# Calculated values of distance to the site's neighbours, maximum gap near the Fermi level and substitution energy for copper-doped crystals

The following table holds the distance to the site's neighbours, maximum gap near the Fermi level and substitution energy of 8 copper-doped crystals. Each value was obtained from an r2SCAN calculation in the unnamed plane-wave code.

| crystal | crystal structure | defect | mean distance to neighbours (Å) | max. gap near the Fermi level (eV) | substitution energy (eV) |
|---|---|---|---|---|---|
| CdSe | wurtzite | Cu-doped, cell of 36 atoms | 2.4356 | 0.87 | 1.826 |
| MgGeAs2 | I-42d | Cu-doped, cell of 40 atoms | 2.3579 | 1.04 | 2.210 |
| MgCd2Se3 | Cmc2_1 | Cu-doped, cell of 24 atoms | 2.4325 | 1.17 | 3.227 |
| BeCdGe2P4 | I-4 | Cu-doped, cell of 40 atoms | 2.2657 | 1.18 | 0.421 |
| TiZnO3 | R3c | Cu-doped, cell of 40 atoms | 2.0943 | 1.34 | 2.157 |
| Mg3ZnO4 | P2/m | Cu-doped, cell of 32 atoms | 2.1265 | 1.74 | 2.025 |
| Li3NbS4 | P-43m | Cu-doped, cell of 32 atoms | 2.3514 | 2.44 | 1.638 |
| ScZnAlO4 | R3m | Cu-doped, −3% biaxial strain in the (0001) plane, cell of 28 atoms | 1.9530 | 2.60 | 2.622 |

Crystals with a larger maximum gap near the Fermi level tend to have a smaller distance to the site's neighbours. The tendency does not hold for Cu-doped Li3NbS4 and Cu-doped TiZnO3. Although the maximum gap near the Fermi level is larger for Cu-doped Li3NbS4, at 2.44 eV compared with 1.34 eV, its distance to the site's neighbours of 2.3514 Å is larger than the 2.0943 Å of Cu-doped TiZnO3. The distance to the site's neighbours is largest for Cu-doped CdSe (2.4356 Å). It is smallest for Cu-doped ScZnAlO4 (1.9530 Å). For the 3 crystals that contain oxygen, the mean distance to the site's neighbours is 2.0579 Å. It is 2.3686 Å for all other crystals. The defect energies are for neutral defects. They assume that atoms are exchanged with the pure elements.